All values in the table below are results of calculations with HSE06 in the unnamed code. They give the electron affinity and minimum direct gap of 13 films that contain cadmium.

| crystal | crystal structure | film | electron affinity (eV) | minimum direct gap (eV) |
|---|---|---|---|---|
| CdCN2(11-20) | R-3m | 15.9 Å | 2.2 | 3.355 |
| Mg2CdSeS2(010) | Cmc2_1 | 3.6 Å | 2.8 | 3.965 |
| Zn4CdTeSe4(010) | Imm2 | 4.1 Å | 3.1 | 2.382 |
| Zn4CdTe4Se(100) | Imm2 | 8.6 Å | 3.3 | 2.556 |
| CdSn4Se5(110) | I4/m | 13.2 Å | 3.6 | 1.167 |
| CdSiN2(010) | Pna2_1 | 6.7 Å | 3.6 | 2.963 |
| CdHgS2(100) | Pna2_1 | 3.6 Å | 3.8 | 2.292 |
| Cd2SeS(110) | I-42d | 6.3 Å | 3.8 | 2.499 |
| Cd2SiSnP4(100) | I-4 | 11.5 Å | 3.9 | 1.494 |
| InCdAgSe3(010) | Cm | 8.5 Å | 4.2 | 1.966 |
| CdSiP2(110) | I-42d | 10.0 Å | 4.2 | 1.755 |
| CdHg2Se2S(100) | Cmc2_1 | 12.8 Å | 4.6 | 1.533 |
| Mg2ZnCdSe4(100) | I-42m | 11.8 Å | 5.1 | 1.570 |

A larger electron affinity goes, as a rule, with a smaller minimum direct gap. A counterexample is provided by InCdAgSe3(010) and CdSn4Se5(110). The electron affinity is 4.2 eV for InCdAgSe3(010) and 3.6 eV for CdSn4Se5(110), so that of InCdAgSe3(010) is larger. The minimum direct gap is 1.966 eV for InCdAgSe3(010) and 1.167 eV for CdSn4Se5(110), so that of InCdAgSe3(010) is larger.